What follows are the calculated density and volume per atom of 12 crystals that contain mercury. The method was r2SCAN, and the program was VASP. No calculation was needed for the mean atomic mass. The chemical formula fixes it.

```
crystal                    density (g/cm³)  volume per atom (Å³)  mean atomic mass (u)
HgPdPb4 (I422)                        11.9                 26.40                   189
HgPbSeS (P4/mmm)                       8.6                 25.07                   130
CaHgBi (half-Heusler)                  7.9                 31.48                   150
Hg3TeSe2 (P3m1)                        7.8                 31.61                   148
Hg3Se2S (P3m1)                         7.7                 28.49                   132
Hg2PCl (P3m1)                          6.7                 28.82                   117
CuAgHgPbS4 (I-4)                       6.2                 23.77                    88
Zn3HgTeSe3 (Cm)                        6.1                 25.77                    95
RbHgF3 (cubic perovskite)              6.0                 18.86                    69
Cu2HgSnSeS3 (Cm)                       5.8                 22.15                    78
MgHgSe2 (P3m1)                         5.7                 27.90                    96
Cs2Y2Hg2SeS5 (Amm2)                    5.1                 29.69                    90
```

Crystals with a higher mean atomic mass tend to have a larger volume per atom as well. The tendency does not hold for HgPdPb4 and Cs2Y2Hg2SeS5. Of the two, HgPdPb4 has the higher mean atomic mass, at 189 u compared with 90 u. But its volume per atom of 26.40 Å³ is smaller than the 29.69 Å³ of Cs2Y2Hg2SeS5.